Using the unnamed code, the volume per atom and degree of spin polarisation near the Fermi level were calculated at the PBE+D3(BJ) level for 10 crystals that contain selenium, and the values are summarised in the following table.

| crystal | structure | volume per atom (Å³) | degree of spin polarisation (%) |
|---|---|---|---|
| VSeS | P3m1 | 17.4 | 10.0 |
| VSeS | P-3m1 | 17.9 | 22.6 |
| MgTiP2Se6 | C2 | 22.5 | 62.3 |
| VAsSe4 | P-6m2 | 20.9 | 27.2 |
| VSbSe4 | P-6m2 | 22.3 | 23.7 |
| VWSe2S2 | P3m1 | 18.2 | 57.1 |
| VBiSe4 | P-6m2 | 23.0 | 0.1 |
| LaVSe4 | P-6m2 | 24.6 | 99.5 |
| VMoSe3S | P3m1 | 18.8 | 32.3 |
| YVSe4 | P-6m2 | 22.8 | 5.1 |

Values of the degree of spin polarisation near the Fermi level range from 0.1 % for VBiSe4 to 99.5 % for LaVSe4. The degree of spin polarisation near the Fermi level gives no useful indication of the volume per atom for the crystals listed here. In the series VAsSe4 27.2 %, VSbSe4 23.7 %, VBiSe4 0.1 %, in which a single element is replaced by the next one down its group, the degree of spin polarisation near the Fermi level decreases at each step.